# Data on density and lattice parameter a for crystals of space group Pmm2 that contain oxygen

This table contains calculated density and lattice parameter a for 12 crystals of space group Pmm2 that contain oxygen. Method: PET-OMat-S+D3(BJ). Program: UPET 0.3.1. The mean atomic mass derives from the composition alone and was not part of the calculations.

| crystal | mean atomic mass (u) | density (g/cm³) | a (Å) |
|---|---|---|---|
| Zr3HfO8 | 48 | 7.1 | 3.595 |
| MgZn3O4 | 36 | 4.9 | 3.253 |
| Zn3CdO4 | 47 | 5.9 | 3.319 |
| HfTiGe2O8 | 42 | 6.2 | 3.067 |
| RbYTeO | 79 | 4.0 | 3.873 |
| Ta2NbSbO10 | 53 | 6.9 | 3.830 |
| ZrHf3O8 | 63 | 9.4 | 3.580 |
| BaZr2PbO6 | 62 | 7.0 | 4.190 |
| Ta2NbVO10 | 48 | 6.4 | 3.772 |
| Ta2O5 | 63 | 8.3 | 3.851 |
| ZrTi2Pb3O9 | 64 | 7.8 | 3.985 |
| ZnSn7O8 | 64 | 6.2 | 3.856 |

Across the table, the lattice parameter a ranges from 3.067 Å for HfTiGe2O8 to 4.190 Å for BaZr2PbO6. A larger lattice parameter a mostly goes with a higher mean atomic mass in this set. Against the trend, BaZr2PbO6, although its lattice parameter a (4.190 Å) is larger than that of ZnSn7O8 (3.856 Å), has a mean atomic mass of 62 u, which is lower than the 64 u of ZnSn7O8. The 3 crystals that contain hafnium have a mean lattice parameter a of 3.414 Å, the remaining ones a mean of 3.770 Å.